Calculated band gap, ionisation energy and electron affinity, films that contain silver

The table covers 6 films that contain silver. Their band gap, ionisation energy and electron affinity were not measured but calculated, using LDA as implemented in CP2K 2026.2. Relaxed structures were taken from prior PBE calculations.

| crystal | crystal structure | film | band gap (eV) | ionisation energy (eV) | electron affinity (eV) |
|---|---|---|---|---|---|
| Cu3Ag2BrCl4(11-20) | R3m | 7.9 Å | 1.167 | 5.7 | 4.56 |
| InAgS2(11-20) | R-3m | 3.8 Å | 2.608 | 6.6 | 4.02 |
| Ag2O(111) | Pn-3m | 11.1 Å | 0.282 | 5.6 | 5.27 |
| Cu3AgO2(0001) | R-3m | 9.4 Å | 0.852 | 5.9 | 5.04 |
| AgCl(001) | rock salt | 14.0 Å | 0.651 | 5.9 | 5.23 |
| Ag2O3(010) | Fdd2 | 9.7 Å | 0.158 | 7.1 | 6.91 |

The table showed no evident trend linking the electron affinity to the ionisation energy. The ionisation energy ranged from 5.6 eV for Ag2O(111) to 7.1 eV for Ag2O3(010).